### Calculated band gaps of crystals with the zinc-blende structure

The table lists the band gaps of 15 crystals with the zinc-blende structure, as calculated with HSE06 in VASP 6.6.1. All crystal structures had first been relaxed with r2SCAN before the values were calculated. Mean atomic masses are obtained from the formulas alone and were not calculated.

```
crystal  mean atomic mass (u)  band gap (eV)
BiTe                    168.3           0.00
HgTe                    164.1           0.00
InBi                    161.9           0.00
HgSe                    139.8           0.00
PtS                     113.6           0.00
YSb                     105.3           2.16
ZnTe                     96.5           2.23
CuI                      95.2           2.64
BSb                      66.3           1.28
ZnS                      48.7           3.42
GaN                      41.9           3.05
CoN                      36.5           0.00
AlP                      29.0           2.30
MgO                      20.2           5.26
SiC                      20.0           2.25
```

Crystals with a larger band gap tend to have a lower mean atomic mass. This tendency is not followed by ZnTe and CoN. Although ZnTe has the larger band gap (2.23 eV against 0.00 eV), its mean atomic mass is higher (96.5 u against 36.5 u). Also inconsistent with the tendency are the values for ZnS and SiC. The mean atomic mass of ZnS is higher (48.7 u against 20.0 u), even though ZnS has the larger band gap (3.42 eV against 2.25 eV).